### Selenium-doped crystals: calculated gap between filled and empty levels and substitution energy

Here are the gap between filled and empty levels and substitution energy I calculated for 10 selenium-doped crystals, using PBE+D3(BJ) as implemented in Quantum ESPRESSO.

| crystal | crystal structure | defect | gap between filled and empty levels (eV) | substitution energy (eV) |
|---|---|---|---|---|
| SbSI | Pnma | Se-doped, cell of 24 atoms | 0.000 | 1.71 |
| SiPCl | Cc | Se-doped, cell of 30 atoms | 0.000 | 0.88 |
| Bi2Sb4Te9 | P-1 | Se-doped, cell of 30 atoms | 0.051 | −0.20 |
| BiSbTe2S | R3m | Se-doped, cell of 35 atoms | 0.183 | 0.19 |
| BiSb3Te5S | R3m | Se-doped, cell of 40 atoms | 0.274 | −0.17 |
| SbOF | Pnma | Se-doped, cell of 24 atoms | 0.300 | 4.61 |
| CuBiSCl2 | Cmcm | Se-doped, cell of 30 atoms | 0.671 | 0.33 |
| SnS2 | P6_3mc | Se-doped, cell of 24 atoms | 0.979 | 0.31 |
| HgS | P3_221 | Se-doped, cell of 24 atoms | 1.145 | 0.16 |
| BiSI | Pnma | Se-doped, cell of 24 atoms | 1.625 | 0.23 |

The 5 crystals that contain antimony have a mean gap between filled and empty levels of 0.162 eV, while the others average 0.884 eV. In this set of crystals, knowing the substitution energy tells you little about the gap between filled and empty levels.

These are neutral defects, and their energies assume the atoms are exchanged with the pure elements.